Calculations with rev-vdW-DF2 in VASP supply the formation energy and effective electron mass of the 13 crystals that contain zinc gathered in the following table. The mean atomic mass in the table is not a result of the calculations but follows from the formula.

```
crystal           formation energy (eV/atom)  mean atomic mass (u)  electron mass (mₑ)
TiZn2GeO6 (R3)                       −2.1283                    35                1.54
ZnGeO2 (C2/m)                        −1.2154                    43                0.21
ZnSnO2 (P4/nmm)                      −1.3030                    54                0.37
ZnSnO2 (Cmc2_1)                      −1.3236                    54                0.23
ZnSnO2 (Aem2)                        −1.3710                    54                0.64
ZnCdSn2O4 (Imm2)                     −1.2058                    60                0.92
ZnSnS2 (R3m)                         −0.5606                    62                0.43
ZnSn7S8 (Cm)                         −0.5530                    72                0.39
ZnPbO2 (P4/nmm)                      −1.2024                    76                0.25
Zn5Sn3TeSe7 (Pm)                     −0.4010                    85                0.38
ZnPb2O3 (P4mm)                       −1.1979                    88                0.60
ZnPbSeS (P6_3mc)                     −0.5676                    96                0.29
ZnPb2I6 (P3m1)                       −0.8526                   138                0.60
```

Here the formation energy and the effective electron mass appear to vary independently of each other. Similar in formation energy (−1.2058 eV/atom and −1.2024 eV/atom), the crystals ZnCdSn2O4 and ZnPbO2 nonetheless differ markedly in effective electron mass, at 0.92 mₑ and 0.25 mₑ.